Films with (001) faces that contain copper: surface energy and mean nearest-neighbour distance

PET-OMAD-S calculations in UPET give the surface energy and mean nearest-neighbour distance of the 13 films with (001) faces that contain copper listed here.

| crystal | crystal structure | film | surface energy (J/m²) | mean nearest-neighbour distance (Å) |
|---|---|---|---|---|
| CuAgSn(001) | I4/mmm | 19.9 Å | 0.7 | 2.6659 |
| Cu2AuSn(001) | Cmcm | 6.6 Å | 0.9 | 2.6449 |
| Cu3Sn(001) | Pmmn | 14.3 Å | 0.9 | 2.5760 |
| Cu2Sb(001) | P4/nmm | 6.2 Å | 0.5 | 2.5623 |
| TiCu(001) | P4/nmm | 11.7 Å | 2.6 | 2.5536 |
| Cu5Pt(001) | P2/m | 6.2 Å | 1.8 | 2.5335 |
| TiCu2(001) | Cmcm | 8.7 Å | 1.7 | 2.5245 |
| Cu(001) | fcc | 10.7 Å | 1.9 | 2.4996 |
| Cu6Ag(001) | C2/m | 11.5 Å | 2.1 | 2.4922 |
| CuP2(001) | P2_1/c | 3.4 Å | 1.0 | 2.2085 |
| CuS(001) | Cmcm | 13.7 Å | 0.7 | 2.1849 |
| Be3Cu(001) | C2/m | 6.4 Å | 2.2 | 2.1689 |
| CuS2(001) | Pa-3 | 5.7 Å | 0.2 | 2.1517 |

Sorting by mean nearest-neighbour distance leaves the surface energy without any clear pattern. For Be3Cu(001), mean nearest-neighbour distance 2.1689 Å and surface energy 2.2 J/m², for CuS2(001), 2.1517 Å and 0.2 J/m²: close in mean nearest-neighbour distance, clearly apart in surface energy. CuAgSn(001) has the largest mean nearest-neighbour distance, 2.6659 Å, and CuS2(001) the smallest, 2.1517 Å.